## Calculated lattice parameter a, band gap, density and formation energy of crystals of space group P2 that contain tin

Calculated values of lattice parameter a, band gap, density and formation energy for 10 crystals of space group P2 that contain tin follow. Method: PBEsol. Program: VASP 6.6.1.

| crystal | a (Å) | band gap (eV) | density (g/cm³) | formation energy (eV/atom) |
|---|---|---|---|---|
| Hf3SnO8 | 4.8730 | 3.7 | 9.01 | −3.1654 |
| Si3SnO8 | 4.2713 | 3.7 | 5.25 | −2.4413 |
| HfSn3O8 | 4.8084 | 2.2 | 7.64 | −2.2235 |
| HfGe2SnO8 | 4.5728 | 2.3 | 7.43 | −2.1732 |
| Hf3SnS8 | 5.6911 | 0.2 | 5.87 | −1.1866 |
| Hf3SnSe8 | 5.9294 | 0.0 | 7.21 | −0.9350 |
| Si2GeSnS8 | 5.8771 | 1.9 | 2.54 | −0.4691 |
| AuPdSn6Bi2 | 6.5579 | 0.0 | 9.44 | −0.1713 |
| AgAu2PdSn16 | 6.5198 | 0.0 | 8.47 | −0.1451 |
| InAg9Sn2 | 5.6899 | 0.0 | 10.13 | −0.0335 |

The lattice parameter a mostly falls as the band gap rises, being smaller in crystals whose band gap is larger. The tendency fails for Si2GeSnS8 compared with InAg9Sn2: band gap 1.9 eV against 0.0 eV, yet lattice parameter a 5.8771 Å against 5.6899 Å, so its lattice parameter a is larger despite its larger band gap.